**Formation energy and density for a set of crystals of two elements**

Below are formation energy and density for 8 crystals of two elements. These are calculated values, obtained with PET-OMat-S in UPET 0.3.1.

```
crystal    structure  formation energy (eV/atom)  density (g/cm³)
NiP2            Pnnm                       -0.40             4.79
CaMg       CsCl type                       -0.07             1.71
Si3Ge5           R3m                        0.02             4.15
GeSn            Fmmm                        0.13             6.57
V3Au           Pm-3n                       -0.06            10.04
NaSb       NiAs type                        0.15             4.08
Ni6Pd           Immm                        0.02             9.47
Cu2Pt    cubic Laves                       -0.05            13.74
```

Cu2Pt has the highest density in the table, at 13.74 g/cm³. CaMg has the lowest, at 1.71 g/cm³. In this table the density and the formation energy show no clear relation.